Values of net spin moment per atom and density of states near the Fermi level for 16 crystals that contain titanium follow. They were calculated with SCAN in VASP. Geometries come from a prior relaxation with PBE. The mean atomic mass requires no calculation, only the formula.

| crystal | structure | mean atomic mass (u) | net moment per atom (μB) | DOS within 0.2 eV of the Fermi level (states/eV per atom) |
|---|---|---|---|---|
| Hf2TiCrN4 | P2/m | 64 | 0.013 | 0.4 |
| Ba2TiTaO6 | P4/mmm | 60 | 0.069 | 0.2 |
| HfTiTaO6 | Imm2 | 56 | 0.111 | 0.5 |
| TiVO4 | I-4m2 | 27 | 0.167 | 0.6 |
| TiVO4 | Imm2 | 27 | 0.167 | 0.2 |
| TiNbO4 | R-3m | 34 | 0.167 | 0.6 |
| Ti2BiSbO6 | Cm | 52 | 0.181 | 0.2 |
| TiIrO3 | R3c | 58 | 0.200 | 0.5 |
| TiCrPb2O6 | P4/mmm | 61 | 0.200 | 0.3 |
| Hf2TiVN4 | P2/m | 64 | 0.213 | 0.2 |
| HfTiCoSi2 | I-4m2 | 68 | 0.337 | 0.5 |
| ZrTiCoSi2 | I-4m2 | 51 | 0.338 | 0.6 |
| TiCrC2 | P4/mmm | 31 | 0.443 | 0.4 |
| TiCu4W | F-43m | 81 | 0.456 | 0.8 |
| TiAl2Co | R-3m | 40 | 0.504 | 0.7 |
| TiCr3N4 | Pm-3m | 32 | 1.020 | 0.2 |

The density of states near the Fermi level does not follow the net spin moment per atom in any clear way here. At 1.020 μB, the net spin moment per atom of TiCr3N4 is the largest net spin moment per atom in the table. At 0.013 μB, that of Hf2TiCrN4 is the smallest net spin moment per atom.

Whether all of these crystals can be made does not follow from the calculations. Some are known only on paper.